**Crystals of space group Cmmm compared by Debye temperature, Poisson's ratio and Young's modulus**

This table brings together 13 crystals of space group Cmmm and their Debye temperature, Poisson's ratio and Young's modulus. The numbers come from PET-MAD-S 1.6 calculations run in UPET.

| crystal | elastic Debye temperature (K) | Poisson's ratio | Young's modulus (GPa) |
|---|---|---|---|
| ThVB4 | 648.03 | 0.161 | 372.2 |
| Mg6Te5Se | 289.27 | 0.224 | 76.5 |
| WMo2O9 | 635.67 | 0.231 | 267.4 |
| HfTaMo4 | 361.26 | 0.270 | 242.3 |
| TaSi | 375.14 | 0.276 | 226.4 |
| Mo4C3 | 608.96 | 0.288 | 386.9 |
| TiSO4 | 702.22 | 0.293 | 213.5 |
| Al7Ag | 432.54 | 0.302 | 107.7 |
| TiSeO4 | 573.20 | 0.310 | 184.8 |
| NbWO4 | 532.03 | 0.315 | 281.4 |
| V5Si | 466.32 | 0.336 | 172.5 |
| Hf2W | 182.25 | 0.370 | 89.6 |
| CuAsF4 | 250.07 | 0.411 | 38.6 |

If you sort the crystals by Young's modulus, the Debye temperature generally climbs along with it, if not at every single step. Not every crystal fits, though. NbWO4 has a higher Young's modulus than TiSO4 (281.4 GPa against 213.5 GPa), yet a lower Debye temperature (532.03 K against 702.22 K).

If we split the table, the 3 crystals that contain molybdenum come to a mean Young's modulus of 298.9 GPa, against 176.3 GPa for all others. The Young's modulus ranges from 38.6 GPa for CuAsF4 up to 386.9 GPa for Mo4C3.